## Results for crystals that contain cadmium: density of states near the Fermi level, band gap and formation energy

The table lists the density of states near the Fermi level, band gap and formation energy of 7 crystals that contain cadmium, which we calculate with PBE in GPAW. The column of mean atomic masses needs no calculation, since the formula fixes it.

| crystal | DOS within 0.2 eV of the Fermi level (states/eV per atom) | mean atomic mass (u) | band gap (eV) | formation energy (eV/atom) |
|---|---|---|---|---|
| CdGeN2 (P3m1) | 0.13 | 53.3 | 0.00 | 0.3612 |
| CdPbH4 (P4/mmm) | 0.11 | 53.9 | 0.00 | 0.4941 |
| Cd2Ag4AuPd (R-3m) | 0.32 | 120.0 | 0.00 | -0.0965 |
| CdGeN2 (R3m) | 0.13 | 53.3 | 0.00 | 0.3528 |
| CdCuS2 (P-4m2) | 0.80 | 60.0 | 0.00 | -0.3477 |
| Ga2Cd3Pt3 (Pm) | 0.41 | 132.7 | 0.00 | -0.2832 |
| Ca2Cd3Si (R-3m) | 0.48 | 74.2 | 0.00 | -0.2478 |

Crystals with a higher formation energy mostly have a lower density of states near the Fermi level. Ca2Cd3Si and Ga2Cd3Pt3 go against this tendency. The formation energy of Ca2Cd3Si is higher (-0.2478 eV/atom against -0.2832 eV/atom), yet its density of states near the Fermi level is higher (0.48 states/eV per atom against 0.41 states/eV per atom).